**Table of density and volume per atom for elemental crystals**

For 8 elemental crystals, the table gives the density and volume per atom as we calculate them with PBE+D3, using JDFTx 1.7.0.

```
crystal      density (g/cm³)  volume per atom (Å³)
Na (bcc)                1.06                 36.08
Hf (hcp)               13.60                 21.79
Cl (Cmce)               2.04                 28.93
Te (P3_121)             6.34                 33.43
Zn (hcp)                7.34                 14.79
Li (bcc)                0.60                 19.10
Bi (R-3m)               9.73                 35.66
Lu (hcp)               10.62                 27.37
```

Sorting by density leaves the volume per atom without a clear pattern. Density equals the mean atomic mass divided by the volume per atom. With the mass in u and the volume in Å³, multiplying by 1.6605 gives g/cm³. Of all entries, Na shows the largest volume per atom (36.08 Å³) and Zn the smallest volume per atom (14.79 Å³).